The numbers below are calculated, not measured. They give volume per atom and formation energy for 7 crystals of space group Pmma, from PET-OMat-S runs in UPET 0.3.1.

| crystal | volume per atom (Å³) | formation energy (eV/atom) |
|---|---|---|
| IrW | 15.190 | -0.30 |
| Si4GeSn | 23.176 | 0.09 |
| CoW | 13.151 | 0.05 |
| Ni2PtRu3 | 13.173 | 0.16 |
| SrCa | 48.280 | 0.02 |
| YInCo2 | 17.950 | -0.26 |
| RhW | 14.931 | -0.18 |

The largest volume per atom in the table belongs to SrCa (48.280 Å³). The smallest belongs to CoW (13.151 Å³). I see no clear link between volume per atom and formation energy in this table.